### Crystals of space group P3m1 that contain germanium and their calculated lattice parameter a and formation energy

Using PBEsol in CP2K 2026.2, we obtain the lattice parameter a and formation energy of 16 crystals of space group P3m1 that contain germanium. The table below lists the results.

```
crystal,a (Å),formation energy (eV/atom)
CaGaGeH,4.1359,-0.47
CaGeBH,3.6937,-0.33
SiGe11,4.0387,0.03
Ge11Sn,4.1119,0.04
SiGe,3.9542,0.05
Ge3Sn,4.2212,0.07
Ge11Pb,4.1189,0.09
SiGe2Sn,4.1616,0.12
SiGe3Sn2,4.2120,0.13
Si5Ge6Pb,4.0266,0.13
Si6GeSn5,4.2146,0.17
SiGe3Pb2,3.9928,0.23
TaGe2B,3.7626,0.30
Ge3Sn2Pb7,4.6289,0.31
Si2Ge3C3,3.2867,0.45
TaSiGe2,3.7865,0.65
```

Comparing the formation energy with the lattice parameter a, we see no consistent pattern in this table.